## On the maximum zone-centre phonon frequency without LO shift, band gap, volume per atom and minimum optical phonon frequency of crystals that contain barium

In this table you will find 8 crystals that contain barium. I computed their maximum zone-centre phonon frequency without LO shift, band gap, volume per atom and minimum optical phonon frequency with PBE, running CP2K.

| crystal | max. phonon at Γ, no LO shift (cm⁻¹) | band gap (eV) | volume per atom (Å³) | min. optical phonon at Γ (cm⁻¹) |
|---|---|---|---|---|
| BaPbO2 (P4/mmm) | 274 | 0.669 | 20.51 | -213.0 |
| Ba2SrPbO (P4/mmm) | 209 | 0.000 | 32.36 | 39.7 |
| BaCaAsI (Pmm2) | 224 | 0.532 | 48.70 | 23.6 |
| BaB6 (Pm-3m) | 1064 | 0.000 | 11.24 | 183.7 |
| Ba2ZrNbO6 (P4/mmm) | 616 | 0.000 | 14.79 | 88.0 |
| BaCa2Ti3O9 (Cmmm) | 799 | 1.728 | 12.25 | -178.0 |
| Ba3BiN (P6_3/mmc) | 429 | 0.598 | 36.20 | 25.1 |
| BaCaIN (Pmm2) | 397 | 0.000 | 34.49 | 26.1 |

On the whole, crystals with a larger band gap have a lower minimum optical phonon frequency, though the rule is not strict. Not every pair fits. For BaCa2Ti3O9 and BaPbO2 the band gap is 1.728 eV and 0.669 eV, the minimum optical phonon frequency -178.0 cm⁻¹ and -213.0 cm⁻¹, so BaCa2Ti3O9 has the higher minimum optical phonon frequency in spite of its larger band gap.

If you see a negative value among these phonon frequencies, read it as imaginary. Such a mode shows that the crystal is not stable in this form.